**Calculated surface energy and mean nearest-neighbour distance for films with (111) faces**

The table lists 21 films with (111) faces with their surface energy and mean nearest-neighbour distance, calculated with PET-MAD-S 1.6 in UPET.

```
crystal        crystal structure    film  surface energy (J/m²)  mean nearest-neighbour distance (Å)
BaCl2(111)              fluorite  16.7 Å                   0.23                                 3.16
Mg3Sc(111)            Cu3Au type   7.8 Å                   0.93                                 3.15
In(111)                      bcc   8.6 Å                   0.35                                 3.12
Au(111)                      fcc  14.1 Å                   0.83                                 2.93
Al(111)                      fcc  18.7 Å                   1.01                                 2.82
LuPd3(111)            Cu3Au type   9.3 Å                   1.56                                 2.81
ZnAl3(111)            Cu3Au type   9.3 Å                   0.90                                 2.81
HgPt3(111)            Cu3Au type  11.6 Å                   1.15                                 2.80
Ta(111)                      bcc  16.3 Å                   2.98                                 2.76
K2PtBr6(111)               Fm-3m  17.3 Å                   0.08                                 2.73
Cs2HfCl6(111)              Fm-3m  17.9 Å                   0.07                                 2.72
HfIr3(111)            Cu3Au type   9.2 Å                   2.70                                 2.71
Ir3Mo(111)            Cu3Au type  11.1 Å                   2.61                                 2.65
Cs2TiCl6(111)              Fm-3m   5.9 Å                   0.09                                 2.62
Ga2Au(111)          antifluorite   3.5 Å                   0.67                                 2.56
Li2Se(111)          antifluorite   3.4 Å                   0.35                                 2.54
Mo(111)                      bcc   5.4 Å                   3.15                                 2.51
W(111)                       bcc   3.6 Å                   3.81                                 2.48
PbF2(111)               fluorite  13.8 Å                   0.28                                 2.46
CaF2(111)               fluorite  15.6 Å                   0.50                                 2.35
Ag2O(111)                  Pn-3m  10.9 Å                   0.66                                 2.06
```

Sorting the crystals by mean nearest-neighbour distance gives no clear pattern in their surface energy.